### Exercise: density and mean nearest-neighbour distance for a set of crystals of four elements

For this exercise, the density and mean nearest-neighbour distance of 17 crystals of four elements were calculated with r2SCAN+D3(BJ), using the unnamed plane-wave code, and collected in the table below.

```
crystal             density (g/cm³)  mean nearest-neighbour distance (Å)
Sc2Bi2Te3Se3 (Cm)              6.23                                2.791
CuBC4N4 (P-43m)                1.91                                1.271
Zr3TiAl3Sn (Pm)                5.74                                2.890
AlInSO2 (P1)                   4.23                                1.963
AgHgAsO3 (Cc)                  8.10                                1.919
VMo3Te2S6 (Pm)                 5.48                                2.436
Ga2In2Se3S (P3m1)              5.06                                2.524
Al3GaIn4O12 (R3)               6.47                                1.936
Ga2Bi2Te3S3 (Pm)               6.42                                2.647
ZrHfTeS3 (Cm)                  5.43                                2.598
BaBiIO2 (Cmcm)                 6.72                                2.574
Lu4TeSeC2 (R3m)                7.78                                2.374
ZnCdSeS (R3m)                  5.09                                2.442
HfNbCN (C2)                   10.82                                2.214
Ag2HgGeSe4 (I-42m)             6.40                                2.477
HfTaSi2O8 (C2/m)               6.18                                1.768
Sb2As2Te3S3 (C2/m)             5.45                                2.633
```

- Reading down the column, we found the highest density for HfNbCN (10.82 g/cm³) and the lowest density for CuBC4N4 (1.91 g/cm³).
- Sorting the crystals by density left their mean nearest-neighbour distance values in no recognisable order.
- A useful comparison was that of Al3GaIn4O12 with Ga2Bi2Te3S3. Their densities of 6.47 g/cm³ and 6.42 g/cm³ were almost equal, while their mean nearest-neighbour distances of 1.936 Å and 2.647 Å were not.
- Taking only the 3 crystals that contain hafnium, we obtained a mean density of 7.48 g/cm³, compared with 5.79 g/cm³ for all others.